Computed band gap and bulk modulus for crystals that contain sulfur

Below are 8 crystals that contain sulfur. For each one the table gives the band gap and bulk modulus, as calculated with PBEsol in the unnamed plane-wave code.

```
crystal,structure,band gap (eV),bulk modulus (GPa)
TiS,R-3m,0.0,144
TlBiS2,P4/mmm,0.0,63
HgS,P6_3mc,0.0,60
Ag3SI,R3,0.5,57
Bi2Te2S,R3m,0.6,32
PbSnS2,Cc,0.8,42
Rb2S,antifluorite,2.0,18
K2SO4,Pnma,5.4,30
```

On the whole, band gap and bulk modulus pull in opposite directions here: where the band gap is larger, the bulk modulus is usually lower. Exceptions exist. Take PbSnS2: its band gap, 0.8 eV, is larger than that of Bi2Te2S, 0.6 eV. Yet its bulk modulus, 42 GPa, is higher than that of Bi2Te2S, 32 GPa.